### Computed values of Young's modulus and longitudinal speed of sound for crystals of space group Pm

The table below lists the Young's modulus and longitudinal speed of sound of 14 crystals of space group Pm, calculated with PBEsol in VASP.

\begin{tabular}{lrr}
\hline
crystal & Young's modulus (GPa) & longitudinal speed of sound (km/s) \\
\hline
AlIn3N4 & 169.7 & 6.12 \\
Al2GaInSb2As2 & 76.0 & 4.47 \\
ScZnAlSnN4 & 163.1 & 6.87 \\
Si7PbC8 & 371.2 & 9.38 \\
Al2GaInSb4 & 67.0 & 4.15 \\
Zn2Cd2Se3S & 55.5 & 4.05 \\
MgZnCd2Se4 & 46.0 & 3.90 \\
GaInAsP & 92.3 & 4.80 \\
K4Na4AsPCl2 & 18.1 & 3.42 \\
Fe2Se3S & 259.9 & 6.46 \\
CsRbGe2I6 & 8.8 & 1.70 \\
CaY2TeSe3 & 67.4 & 4.05 \\
In4SeS3 & 50.6 & 3.29 \\
Al8As5P3 & 106.0 & 6.42 \\
\hline
\end{tabular}

The Young's modulus ranges from 8.8 GPa for CsRbGe2I6 to 371.2 GPa for Si7PbC8. On the whole, the Young's modulus is higher where the longitudinal speed of sound is higher, though the tendency is not strict. ScZnAlSnN4 and AlIn3N4 run against this tendency. ScZnAlSnN4 has the higher longitudinal speed of sound of the two (6.87 km/s against 6.12 km/s), yet its Young's modulus is lower (163.1 GPa against 169.7 GPa). With values of 6.46 km/s and 6.42 km/s, Fe2Se3S and Al8As5P3 hardly differ in longitudinal speed of sound. Their Young's modulus, however, is 259.9 GPa and 106.0 GPa respectively.